## Table of degree of spin polarisation near the Fermi level, Fermi velocity, maximum atomic spin moment and density of states near the Fermi level for crystals with the bcc structure

The following table gives the degree of spin polarisation near the Fermi level, Fermi velocity, maximum atomic spin moment and density of states near the Fermi level of 6 crystals with the bcc structure. The values are results of PBEsol calculations carried out in Elk. No relaxation was performed at this stage. The structures had already been relaxed with PBE.

```
crystal  degree of spin polarisation (%)  mean Fermi velocity (×10⁵ m/s)  max. spin moment of an atom (μB)  DOS within 0.2 eV of the Fermi level (states/eV per atom)
Fe                                    47                            3.99                             2.201                                                      0.967
Co                                    80                            3.14                             1.790                                                      1.526
Ni                                    69                            2.48                             0.595                                                      1.790
Ir                                    14                            3.66                             0.465                                                      1.893
Mn                                    46                            2.67                             0.752                                                      2.068
Nd                                    84                            1.02                             3.504                                                      8.204
```

The degree of spin polarisation near the Fermi level ranges from 14 % for Ir to 84 % for Nd. On the whole, the maximum atomic spin moment is larger where the degree of spin polarisation near the Fermi level is higher. An exception is Co: its degree of spin polarisation near the Fermi level is higher than that of Fe (80 % against 47 %), yet its maximum atomic spin moment is smaller (1.790 μB against 2.201 μB).